Calculated lattice parameter a and band gap of crystals of space group Pmn2_1 that contain tellurium

Listed here are 7 crystals of space group Pmn2_1 that contain tellurium with their lattice parameter a and band gap. The values come from calculations with rev-vdW-DF2, run in VASP.

| crystal | a (Å) | band gap (eV) |
|---|---|---|
| ReSnTe2S2 | 3.39 | 0.0 |
| ReWTe2S2 | 3.27 | 0.0 |
| Ge2TeSe | 4.07 | 0.2 |
| Sn2TeSe | 4.33 | 0.3 |
| SnPbTeS | 4.33 | 0.3 |
| Pb2TeSe | 4.49 | 0.5 |
| CdPbTe2 | 4.50 | 0.7 |

Between ReWTe2S2, at 3.27 Å, and CdPbTe2, at 4.50 Å, lie all other lattice parameters a of the table. Crystals with a larger band gap tend to have a larger lattice parameter a as well.

The 3 crystals that contain sulfur have a mean lattice parameter a of 3.66 Å. The others average 4.35 Å. With each step down the group, the lattice parameter a increases: Ge2TeSe 4.07 Å, Sn2TeSe 4.33 Å, Pb2TeSe 4.49 Å.